Calculations with PBE in GPAW supply the band gap and volume per atom of the 13 crystals that contain potassium shown below. The values of mean atomic mass are taken from the formula of each crystal and were not calculated.

```
crystal	structure	band gap (eV)	volume per atom (Å³)	mean atomic mass (u)
RbKMg2F6	Fm-3m	6.945	13.7	28.72
K3GaTe3	P2_1/c	1.688	40.1	81.40
KLiHI	P4mm	3.903	28.1	43.49
KNbSe3	R3m	0.155	28.0	73.78
K3NaSe2	P-4m2	1.987	35.6	49.70
RbK3Te4Se	R3m	0.966	43.7	88.01
KNaPdF4	Fmm2	0.000	16.8	34.93
CsKBr2	R-3m	4.236	43.6	82.95
KNa2AuO2	Pnnm	2.018	18.9	52.34
CsKMnH6	F-43m	2.664	18.2	25.89
KLaTi2O6	I-42m	1.946	12.2	36.97
KAlAgF5	Pmmm	3.143	15.8	33.62
K3BrCl2	P3m1	4.378	33.8	44.68
```

Taken as a whole, the table shows a larger volume per atom for crystals whose mean atomic mass is higher. The tendency does not hold for KLaTi2O6 and CsKMnH6. With a mean atomic mass of 36.97 u, KLaTi2O6 lies above CsKMnH6 at 25.89 u, yet the volume per atom of KLaTi2O6 is smaller, with 12.2 Å³ against 18.2 Å³. The same irregularity appears in the comparison of KNbSe3 with K3NaSe2. Here the mean atomic mass of KNbSe3 (73.78 u) is higher than that of K3NaSe2 (49.70 u), and yet the volume per atom of KNbSe3 is smaller, 28.0 Å³ against 35.6 Å³. The volume per atom ranges from 12.2 Å³ for KLaTi2O6 to 43.7 Å³ for RbK3Te4Se. Averaged over the 3 crystals that contain fluorine, the volume per atom amounts to 15.4 Å³. For the others, the average is 30.2 Å³.